The table lists the calculated mean nearest-neighbour distance and effective electron mass of 11 crystals that contain silicon, obtained at the PBE level with VASP 6.6.1.

\begin{tabular}{lrr}
\hline
crystal & mean nearest-neighbour distance (Å) & electron mass (mₑ) \\
\hline
TiSiO4 (Pnc2) & 1.792 & 2.3 \\
GaCuSiO4 (Cc) & 1.711 & 1.4 \\
HfSi2GeO8 (R3m) & 1.657 & 0.6 \\
ZrSi5C6 (P31m) & 1.906 & 0.6 \\
HfSi4GeN8 (I-4) & 1.777 & 0.5 \\
HfSiGePbO8 (P-1) & 1.892 & 0.3 \\
Si7Ge (Amm2) & 2.372 & 0.3 \\
HfZn4Si2GeN8 (P1) & 1.867 & 0.3 \\
MgZn2SiO5 (P4/nmm) & 1.821 & 0.3 \\
Si7C (I-42m) & 2.105 & 0.3 \\
Si14GeSn (P-42m) & 2.392 & 0.3 \\
\hline
\end{tabular}

Broadly, the crystals with the larger effective electron masses were those with the smaller mean nearest-neighbour distances. A counterexample came from ZrSi5C6 and MgZn2SiO5: with 0.6 mₑ the effective electron mass of ZrSi5C6 was larger than the 0.3 mₑ of MgZn2SiO5, but its mean nearest-neighbour distance of 1.906 Å was larger than 1.821 Å. The comparison of TiSiO4 with HfSi2GeO8 turned up a further case. The effective electron mass of TiSiO4 was larger (2.3 mₑ versus 0.6 mₑ), and yet the mean nearest-neighbour distance of TiSiO4 was larger (1.792 Å versus 1.657 Å). The largest mean nearest-neighbour distance belonged to Si14GeSn (2.392 Å), the smallest to HfSi2GeO8 (1.657 Å).